For 10 point defects in crystals that contain nitrogen, the change in volume per atom and distance to the site's neighbours were calculated with CHGNet 0.3.0, using the chgnet package, and are summarised in the table.

| crystal | crystal structure | defect | change in volume (%) | mean distance to neighbours (Å) |
|---|---|---|---|---|
| Ga3AlN4 | Pm | 25% C | 4.12 | 1.9746 |
| Sc4AlN5 | R-3m | Pb-doped, cell of 40 atoms | 3.45 | 2.2769 |
| ZnN2O6 | Pa-3 | Al-doped, cell of 36 atoms | -2.30 | 1.9170 |
| AlGa2PN2 | P3m1 | 25% Ge | 2.58 | 1.9731 |
| HfTiCN | P4/mmm | 25% V, −1% biaxial strain in the (001) plane | -0.85 | 2.1904 |
| GaInN2 | Pmn2_1 | 6.25% S | 4.27 | 2.4724 |
| CaGaN | P4/nmm | 12.5% Zn | -1.46 | 1.9688 |
| YScN2 | P4/mmm | S-doped, cell of 32 atoms | 2.63 | 2.5742 |
| ZnSiN2 | R3m | Ga-doped, −1% biaxial strain in the (0001) plane, cell of 28 atoms | -0.19 | 1.9523 |
| Nb4CN3 | Cmmm | 16.7% B | 1.04 | 2.2967 |

For GaInN2 with 6.25% S, a change in volume per atom of 4.27 % is obtained, the largest in the table. The smallest, -2.30 %, is obtained for Al-doped ZnN2O6. A larger distance to the site's neighbours mostly goes with a larger change in volume per atom. The tendency does not hold for Nb4CN3 with 16.7% B compared with Ga3AlN4 with 25% C. With distance to the site's neighbours values of 2.2967 Å and 1.9746 Å, their changes in volume per atom are 1.04 % and 4.12 %, so the change in volume per atom of Nb4CN3 with 16.7% B is smaller.